Calculated maximum shift of a host atom and defect formation energy for point defects in crystals that contain silicon

We calculated the maximum shift of a host atom and defect formation energy of 19 point defects in crystals that contain silicon with SevenNet-l3i5+D3(BJ), using SevenNet. The results are listed below.

| crystal | crystal structure | defect | max. shift of a host atom (Å) | defect formation energy (eV) |
|---|---|---|---|---|
| SiSe2 | Ibam | F interstitial, cell of 37 atoms | 0.66 | -2.3 |
| WSi2 | P6_222 | Si vacancy, cell of 26 atoms | 0.17 | 0.5 |
| CoSi | P2_13 | Si vacancy, cell of 31 atoms | 0.08 | 0.6 |
| SiSnSe2S2 | Pm | S vacancy (next to 2 Si and 1 Sn), cell of 23 atoms | 1.68 | 1.0 |
| ZrHfSi2O8 | I-4m2 | Zr-on-Si antisite (site 2 of 2), cell of 36 atoms | 0.29 | 1.9 |
| HfSiO4 | Pmn2_1 | O interstitial, cell of 49 atoms | 0.86 | 2.1 |
| W2MoSi6 | C222 | W vacancy, cell of 35 atoms | 0.08 | 2.7 |
| Ru2SiGe | P2_1 | Si vacancy, cell of 31 atoms | 0.22 | 2.8 |
| Si6GeC5 | P31m | Si-on-C antisite (site 1 of 2), cell of 36 atoms | 0.32 | 2.9 |
| La2Ti2SiO9 | C2/m | Si interstitial, cell of 29 atoms | 0.92 | 3.1 |
| Si2GeSnO8 | Immm | O vacancy (next to 1 Ge, 1 Si and 1 Sn), cell of 35 atoms | 0.43 | 3.7 |
| Sc2Ga2SiO8 | C2/m | Ga-on-Sc antisite, cell of 39 atoms | 0.21 | 3.8 |
| SnSiO4 | C222_1 | O vacancy (site 2 of 2), cell of 23 atoms | 0.47 | 3.8 |
| LaTaSi2O8 | I-4m2 | O vacancy (site 1 of 2), cell of 35 atoms | 0.25 | 5.3 |
| Ti2Si3C5 | R3m | Ti vacancy (site 1 of 2), cell of 39 atoms | 0.15 | 6.1 |
| CaLi2SiO4 | I-42m | Ca vacancy, cell of 31 atoms | 0.16 | 9.4 |
| Si5GeN8 | Pm | Si vacancy (site 2 of 5), cell of 27 atoms | 0.21 | 11.4 |
| Si2SnO6 | C2/c | Si vacancy, cell of 35 atoms | 0.34 | 15.0 |
| In2Si2O7 | C2/m | Si vacancy, cell of 32 atoms | 0.29 | 15.0 |

For the 4 entries that contain tin, the mean maximum shift of a host atom comes to 0.73 Å. The other entries average 0.32 Å. Sorting the rows by defect formation energy leaves the maximum shift of a host atom without any recognisable pattern. All defects here are neutral, and their energies are for atoms exchanged with the pure elements.